The table lists the mean nearest-neighbour distance, formation energy and density of states near the Fermi level of 8 crystals of space group Amm2 that contain silver, calculated with PBEsol in SIESTA 5.4.2.

```
crystal      mean nearest-neighbour distance (Å)  formation energy (eV/atom)  DOS within 0.2 eV of the Fermi level (states/eV per atom)
Cu5AgSn2                                  2.6226                       0.025                                                       0.26
Ni2Cu3AgSn2                               2.5877                      −0.001                                                       0.44
Al5Ag3                                    2.7954                      −0.051                                                       0.34
AgAu2Sn                                   2.9199                      −0.079                                                       0.29
AgAu2Ge                                   2.8462                       0.030                                                       0.35
InAgAu2                                   2.8886                      −0.132                                                       0.30
Co2Cu3AgSn2                               2.5790                       0.125                                                       0.68
In3Cu3Ag4                                 2.7700                       0.119                                                       0.28
```

Crystals with a higher formation energy mostly had a smaller mean nearest-neighbour distance. This did not hold for AgAu2Ge and Ni2Cu3AgSn2. AgAu2Ge had a higher formation energy (0.030 eV/atom, against −0.001 eV/atom for Ni2Cu3AgSn2), and yet its mean nearest-neighbour distance was larger: 2.8462 Å against 2.5877 Å. The mean formation energy was 0.067 eV/atom for the 4 crystals that contain copper, against −0.058 eV/atom for the rest. For formation energy, the extremes were Co2Cu3AgSn2 at 0.125 eV/atom and InAgAu2 at −0.132 eV/atom.